## Elastic constant C13 and transverse speed of sound for a set of crystals of space group R3m that contain carbon

Here we look at 10 crystals of space group R3m that contain carbon. For each one, the elastic constant C13 and transverse speed of sound were calculated with SevenNet-l3i5, using SevenNet.

| crystal | C13 (GPa) | transverse speed of sound (km/s) |
|---|---|---|
| WMoC | 193.2 | 2.47 |
| TaVSiC | 180.2 | 2.66 |
| CrMoSiC | 170.3 | 2.64 |
| TiVSiC | 169.3 | 3.77 |
| TaNbSiC | 153.5 | 2.96 |
| Zr2Hf3C4N | 138.6 | 3.80 |
| HfTiCO | 115.7 | 2.96 |
| ZrHfSiC | 113.3 | 3.17 |
| Al2CO | 89.7 | 4.61 |
| SiC | 86.3 | 6.28 |

As a rule, crystals with a higher elastic constant C13 have a lower transverse speed of sound, though there are exceptions. Compared with HfTiCO, TiVSiC has the higher elastic constant C13 (169.3 GPa against 115.7 GPa), yet its transverse speed of sound of 3.77 km/s is higher than the 2.96 km/s of HfTiCO. The highest transverse speed of sound in this table is that of SiC, 6.28 km/s, while the lowest is that of WMoC, 2.47 km/s.